Quantum ESPRESSO calculations with PBE gave the densities of states near the Fermi level of the 15 crystals that contain hafnium in the table. All crystal structures had been relaxed with PBEsol before these calculations. The mean atomic mass is given by the formula rather than calculated.

```
crystal,DOS within 0.2 eV of the Fermi level (states/eV per atom),mean atomic mass (u)
HfSnSe4 (Cmmm),0.172,102
HfTi3C3N (R3m),0.176,47
Hf4CN3 (Pm-3m),0.265,96
Hf2Si3Ge (C2),0.305,86
HfNb4C2N3 (R3m),0.329,62
ZrHf2Nb2N5 (R3m),0.335,70
HfTiSi2Ge2 (C2),0.338,71
HfPt4Si3 (Pm),0.357,130
Hf6CO (P312),0.410,137
Hf2TiNb2N5 (Immm),0.438,66
HfPtSi2 (Pmc2_1),0.469,107
HfTiVN3 (I4mm),0.512,53
HfTi2V2N5 (Immm),0.636,45
HfNbO4 (P-4m2),0.660,56
HfWO4 (P4/mmm),0.694,71
```

No crystal in the table exceeds HfWO4 in density of states near the Fermi level (0.694 states/eV per atom), and none falls below HfSnSe4 (0.172 states/eV per atom). No pattern connecting mean atomic mass and density of states near the Fermi level emerges from this table. Averaged over the 3 crystals that contain oxygen, the density of states near the Fermi level is 0.588 states/eV per atom, against 0.361 states/eV per atom for the rest.